The maximum atomic spin moment, distance to the site's neighbours and change in volume per atom shown here for 7 point defects in crystals that contain fluorine were not measured but calculated, with PBE as implemented in SIESTA.

| crystal | crystal structure | defect | max. spin moment of an atom (μB) | mean distance to neighbours (Å) | change in volume (%) |
|---|---|---|---|---|---|
| Pt3PO4F3 | R3 | 25% N | 0.266 | 1.81 | −1.7 |
| NaF | rock salt | Zn-doped, cell of 32 atoms | 0.449 | 2.41 | 1.0 |
| KMgF3 | cubic perovskite | 25% Bi | 0.540 | 2.39 | 13.6 |
| CaCdF4 | Pmmn | Ag-doped, cell of 24 atoms | 0.544 | 2.41 | 0.4 |
| KSrCO3F | Amm2 | Bi-doped, +2% biaxial strain in the (11-20) plane, cell of 28 atoms | 0.568 | 2.65 | −0.7 |
| NaYF4 | R-3m | 25% O | 0.796 | 2.62 | 2.2 |
| NaHF2 | R-3m | Pt-doped, cell of 32 atoms | 0.805 | 2.51 | 2.1 |

The maximum atomic spin moment ranged from 0.266 μB for Pt3PO4F3 with 25% N to 0.805 μB for Pt-doped NaHF2. The maximum atomic spin moment and the distance to the site's neighbours tended to rise together: where the maximum atomic spin moment was larger, the distance to the site's neighbours was usually larger as well. An exception to this tendency was Pt-doped NaHF2: its maximum atomic spin moment was larger than that of Bi-doped KSrCO3F (0.805 μB against 0.568 μB), yet its distance to the site's neighbours was smaller (2.51 Å against 2.65 Å). Among the crystals in the table, 3 contain sodium. Their mean maximum atomic spin moment was 0.683 μB, while that of the others was 0.480 μB.